Substitution energy and distance to the site's neighbours of tin-doped crystals

For 10 tin-doped crystals we calculated substitution energy and distance to the site's neighbours with MACE-MPA-0, using MACE 0.3.16, and collected the results in the table.

```json
[
  {"crystal": "Li3TlTe3", "crystal structure": "Pm-3m", "defect": "Sn-doped, cell of 28 atoms", "substitution energy (eV)": -0.594, "mean distance to neighbours (Å)": 2.9624},
  {"crystal": "Ga4In2Sb3P3", "crystal structure": "Pmm2", "defect": "Sn-doped, cell of 24 atoms", "substitution energy (eV)": 0.227, "mean distance to neighbours (Å)": 2.7616},
  {"crystal": "Al7Si", "crystal structure": "P4/mmm", "defect": "Sn-doped, cell of 64 atoms", "substitution energy (eV)": 0.351, "mean distance to neighbours (Å)": 2.9254},
  {"crystal": "VCo2Si6", "crystal structure": "P-3m1", "defect": "Sn-doped, cell of 36 atoms", "substitution energy (eV)": 0.376, "mean distance to neighbours (Å)": 2.7121},
  {"crystal": "ZrCoSb", "crystal structure": "half-Heusler", "defect": "Sn-doped, cell of 24 atoms", "substitution energy (eV)": 0.691, "mean distance to neighbours (Å)": 2.6580},
  {"crystal": "Al6SbAs4P", "crystal structure": "Cm", "defect": "Sn-doped, cell of 24 atoms", "substitution energy (eV)": 0.865, "mean distance to neighbours (Å)": 2.6657},
  {"crystal": "AlGaIn2O6", "crystal structure": "R3", "defect": "Sn-doped, cell of 40 atoms", "substitution energy (eV)": 1.254, "mean distance to neighbours (Å)": 2.0869},
  {"crystal": "MgGa2O4", "crystal structure": "Imma", "defect": "Sn-doped, cell of 56 atoms", "substitution energy (eV)": 1.488, "mean distance to neighbours (Å)": 2.0016},
  {"crystal": "Cs2AlAgCl6", "crystal structure": "Fm-3m", "defect": "Sn-doped, cell of 40 atoms", "substitution energy (eV)": 1.731, "mean distance to neighbours (Å)": 2.7577},
  {"crystal": "Hf4CN2", "crystal structure": "I-4m2", "defect": "Sn-doped, cell of 35 atoms", "substitution energy (eV)": 3.836, "mean distance to neighbours (Å)": 2.4096}
]
```

- Of all entries, Sn-doped Li3TlTe3 has the largest distance to the site's neighbours (2.9624 Å) and Sn-doped MgGa2O4 the smallest distance to the site's neighbours (2.0016 Å).
- Crystals with a higher substitution energy mostly have a smaller distance to the site's neighbours.
- Sn-doped Cs2AlAgCl6 and Sn-doped ZrCoSb go against this. The substitution energy is 1.731 eV for Sn-doped Cs2AlAgCl6 and 0.691 eV for Sn-doped ZrCoSb, while the distance to the site's neighbours is 2.7577 Å for Sn-doped Cs2AlAgCl6 and 2.6580 Å for Sn-doped ZrCoSb, so Sn-doped Cs2AlAgCl6 has the larger distance to the site's neighbours despite its higher substitution energy.
- For the 3 crystals that contain gallium, the mean distance to the site's neighbours is 2.2834 Å. For all other crystals it is 2.7273 Å.

Here the defects carry no charge, and their energies refer to exchange of atoms with the pure elements.